# Calculated surface energy and mean nearest-neighbour distance for films with (110) faces that contain sulfur

Here we have 10 films with (110) faces that contain sulfur, and for each one the surface energy and mean nearest-neighbour distance were calculated with PET-MAD-S 1.6, using UPET.

```
crystal         crystal structure    film  surface energy (J/m²)  mean nearest-neighbour distance (Å)
Hg2SeS(110)                Pmc2_1  11.0 Å                  0.180                               2.5287
Ta4SeS(110)                  P4mm   7.1 Å                  1.550                               2.5926
ReMoTe2S2(110)               Imm2  10.2 Å                  0.561                               2.4678
AlCuS2(110)                 I-42d   3.8 Å                  0.504                               2.2056
TiS2(110)                  Pca2_1  12.7 Å                  0.339                               2.3615
Pb2SeS(110)                P4/mmm  12.0 Å                  0.165                               2.7710
SnSeS(110)                   Imma   8.1 Å                  0.351                               2.5606
CdS(110)                rock salt  13.4 Å                  0.809                               2.6452
HgS(110)              zinc blende   8.3 Å                  0.219                               2.4854
ZnS(110)              zinc blende  17.1 Å                  0.541                               2.3040
```

Of all the crystals here, the mean nearest-neighbour distance is largest for Pb2SeS(110) (2.7710 Å) and smallest for AlCuS2(110) (2.2056 Å). In this table the surface energy and the mean nearest-neighbour distance don't show any clear relation to each other.